Here we compare 14 crystals that contain indium in terms of their minimum direct gap and formation energy. The values were computed with PBE, using CP2K.

<table>
<tr><th>crystal</th><th>structure</th><th>minimum direct gap (eV)</th><th>formation energy (eV/atom)</th></tr>
<tr><td>Zr2InTlO6</td><td>Amm2</td><td>3.1</td><td>-2.279</td></tr>
<tr><td>InHO</td><td>Fddd</td><td>2.2</td><td>-0.652</td></tr>
<tr><td>Al3Ga2InN6</td><td>P31m</td><td>2.0</td><td>-0.829</td></tr>
<tr><td>InAlN2</td><td>I4_1/amd</td><td>1.9</td><td>-0.286</td></tr>
<tr><td>Lu2InN3</td><td>P-3m1</td><td>1.7</td><td>-1.133</td></tr>
<tr><td>ZnAlInO4</td><td>R3m</td><td>1.7</td><td>-2.002</td></tr>
<tr><td>Al3GaIn2N6</td><td>Cm</td><td>1.6</td><td>-0.728</td></tr>
<tr><td>Sc3GaIn2N6</td><td>R3</td><td>1.5</td><td>-0.909</td></tr>
<tr><td>Al3InN4</td><td>P3m1</td><td>1.3</td><td>-0.932</td></tr>
<tr><td>V3In3N8</td><td>Pm</td><td>1.3</td><td>-0.211</td></tr>
<tr><td>ScAlIn2N4</td><td>Cm</td><td>1.2</td><td>-0.673</td></tr>
<tr><td>ZnIn2O4</td><td>spinel</td><td>1.1</td><td>-1.468</td></tr>
<tr><td>GaIn3O6</td><td>R-3</td><td>1.1</td><td>-1.542</td></tr>
<tr><td>Zn3GaInO6</td><td>R3m</td><td>0.9</td><td>-1.529</td></tr>
</table>

In this set, no crystal exceeds V3In3N8 in formation energy (-0.211 eV/atom), and none falls below Zr2InTlO6 (-2.279 eV/atom). Knowing the minimum direct gap of a crystal here tells us little about its formation energy, since the two do not appear to be related in any clear way. The 6 crystals that contain oxygen have a mean formation energy of -1.579 eV/atom, the others one of -0.713 eV/atom.